### Computed values of change in volume per atom and distance to the site's neighbours for point defects in crystals that contain silicon

Calculations with PBEsol in VASP yield the change in volume per atom and distance to the site's neighbours of 19 point defects in crystals that contain silicon, which the table collects.

```
crystal,crystal structure,defect,change in volume (%),mean distance to neighbours (Å)
Ca3SiO,Imma,12.5% N,0.496,2.315
Si5Ge6Sn,Pmm2,"Bi-doped, cell of 24 atoms",2.997,2.762
CoNi3Si8,Pm-3m,6.25% Al,0.379,2.365
Si2GeSn,P3m1,25% Bi,1.737,2.690
Si3SnC4,P3m1,25% N,-1.027,1.900
CoNiSi4,P4/mmm,25% Ge,4.319,2.571
TiSiC2,R3m,7.14% P,3.842,2.283
TiNiSi,half-Heusler,12.5% Co,0.118,2.370
ZrPtSi,Pnma,25% Ir,-0.478,2.456
Si9Ge,R3m,11.1% P,-0.993,2.335
Ni3Si,Cu3Au type,"Co-doped, cell of 32 atoms",-0.109,2.441
HfPdSi,Pnma,25% Zr,0.569,3.032
RuSi,P4/mmm,"Pt-doped, −0.8% biaxial strain in the (001) plane, cell of 32 atoms",0.850,2.571
Si3Ge2SnN8,Pm,6.25% C,1.487,1.826
SiC,wurtzite,"25% Al, −0.5% biaxial strain in the (0001) plane",3.522,1.990
Si8GeSn3,P31m,4.17% Sb,1.637,2.710
CoSi,P2_13,25% Fe,0.626,2.517
PdPtSi2,Pmn2_1,12.5% Zn,0.119,2.650
Si6SnC7,R3m,14.3% B,1.467,2.133
```

No crystal here exceeds HfPdSi with 25% Zr in distance to the site's neighbours, and none falls below Si3Ge2SnN8 with 6.25% C. Knowing the distance to the site's neighbours of a crystal here says little about its change in volume per atom. Taking the 4 crystals that contain carbon as a group, their mean distance to the site's neighbours is 2.076 Å, against 2.507 Å for all others.